For 18 sheets that contain titanium, electron affinity, ionisation energy and mean nearest-neighbour distance were calculated with r2SCAN, using VASP. The results are collected below.

| crystal | electron affinity (eV) | ionisation energy (eV) | mean nearest-neighbour distance (Å) |
|---|---|---|---|
| TiBr2 | 4.2 | 4.6 | 2.5990 |
| TiPt2TeSe4S | 4.7 | 5.0 | 2.4892 |
| TiBr3 | 4.9 | 5.5 | 2.5826 |
| TiS3 | 5.0 | 5.6 | 2.2416 |
| Ti2SeS3 | 5.7 | 5.7 | 2.4396 |
| Hf2TiSe6 | 5.3 | 5.7 | 2.6122 |
| TiCrCl6 | 5.2 | 5.8 | 2.3661 |
| ZrTiSe2S2 | 5.6 | 5.9 | 2.5157 |
| HfTiS4 | 5.7 | 6.4 | 2.4591 |
| Hf3TiS8 | 5.5 | 6.6 | 2.4868 |
| ZrHf2TiS8 | 5.5 | 6.6 | 2.4893 |
| Zr2HfTiS8 | 5.5 | 6.6 | 2.4918 |
| Zr3TiS8 | 5.5 | 6.7 | 2.4991 |
| TiSeS | 5.8 | 6.7 | 2.4585 |
| TiSnS4 | 6.3 | 6.7 | 2.4762 |
| TiSn3S8 | 6.0 | 6.8 | 2.5193 |
| TiSn2S6 | 6.3 | 7.1 | 2.4931 |
| TiO2 | 5.6 | 8.7 | 1.9682 |

The highest ionisation energy belongs to TiO2 with 8.7 eV, the lowest ionisation energy to TiBr2 with 4.6 eV. Crystals with larger electron affinities mostly have higher ionisation energies as well. Compare Ti2SeS3 and Hf3TiS8. With 5.7 eV, the electron affinity of Ti2SeS3 is larger than the 5.5 eV of Hf3TiS8, yet its ionisation energy, 5.7 eV, is lower than 6.6 eV.